Mean nearest-neighbour distance and band gap of sheets that contain carbon from calculation

The table lists the mean nearest-neighbour distance and band gap of 14 sheets that contain carbon, calculated with r2SCAN in GPAW 26.7.0.

| crystal | mean nearest-neighbour distance (Å) | band gap (eV) |
|---|---|---|
| Sc4CCl4O | 2.392 | 0.000 |
| VInGeC | 2.315 | 0.000 |
| V3GaIn2Ge3C3 | 2.282 | 0.000 |
| V3Ga2InGe3C3 | 2.260 | 0.000 |
| VGaGeC | 2.241 | 0.000 |
| Nb2CO2 | 2.108 | 0.000 |
| BeSiTeC | 2.020 | 0.423 |
| BeSiSeC | 1.940 | 1.061 |
| BeSiCS | 1.892 | 0.694 |
| InBCO | 1.879 | 1.068 |
| Si5C3 | 1.854 | 1.661 |
| ScBCO | 1.825 | 0.641 |
| GaBCO | 1.767 | 1.805 |
| AlBCO | 1.707 | 1.724 |

Crystals with a larger mean nearest-neighbour distance mostly have a smaller band gap. BeSiSeC and ScBCO run against this tendency. The mean nearest-neighbour distance is 1.940 Å for BeSiSeC and 1.825 Å for ScBCO, but the band gap of BeSiSeC, 1.061 eV, is larger than that of ScBCO, 0.641 eV. Averaged over the 4 crystals that contain boron, the band gap is 1.309 eV, compared with 0.384 eV for the rest.